We calculated the formation energy, mean nearest-neighbour distance and density of 11 crystals that contain phosphorus with SevenNet-0+D3(BJ). The runs were done in SevenNet. The table below collects the results. The mean atomic mass column requires no calculation. The formula alone determines it.

| crystal | structure | formation energy (eV/atom) | mean nearest-neighbour distance (Å) | mean atomic mass (u) | density (g/cm³) |
|---|---|---|---|---|---|
| Ti2Cd2P3Cl3 | C2/m | −0.7639 | 2.47 | 51.98 | 4.48 |
| GaPO4 | P3_121 | −2.1850 | 1.59 | 27.45 | 3.52 |
| Y4P2O3 | P-6m2 | −2.4589 | 2.43 | 51.73 | 4.65 |
| Al2BP3 | Pm | −0.3407 | 2.14 | 26.28 | 2.56 |
| GaPO4 | I-4 | −2.1703 | 1.59 | 27.45 | 3.08 |
| Ga2AsP | R3m | −0.3594 | 2.38 | 61.34 | 4.76 |
| AlGa3P4 | Cm | −0.4514 | 2.35 | 45.01 | 3.71 |
| Rb2Ti2Cu2PN3 | Fmm2 | −0.4932 | 2.15 | 46.68 | 4.15 |
| Ga3As2P | I-4m2 | −0.3430 | 2.41 | 65.00 | 4.94 |
| In5As4P | R3m | −0.1655 | 2.61 | 90.48 | 5.41 |
| Ca12BiSb3P2O3 | Fmm2 | −1.7056 | 2.58 | 55.48 | 3.85 |

With mean nearest-neighbour distances of 2.61 Å and 2.58 Å, In5As4P and Ca12BiSb3P2O3 are almost equal in mean nearest-neighbour distance. Their mean atomic masses, 90.48 u and 55.48 u, are well apart. We observe a positive trend between the mean nearest-neighbour distance and the mean atomic mass. Exceptions may occur. The trend does not hold for Ti2Cd2P3Cl3 and Ga2AsP. Ti2Cd2P3Cl3 has a mean nearest-neighbour distance of 2.47 Å, which is larger than the 2.38 Å of Ga2AsP. Its mean atomic mass of 51.98 u is still lower than the 61.34 u of Ga2AsP.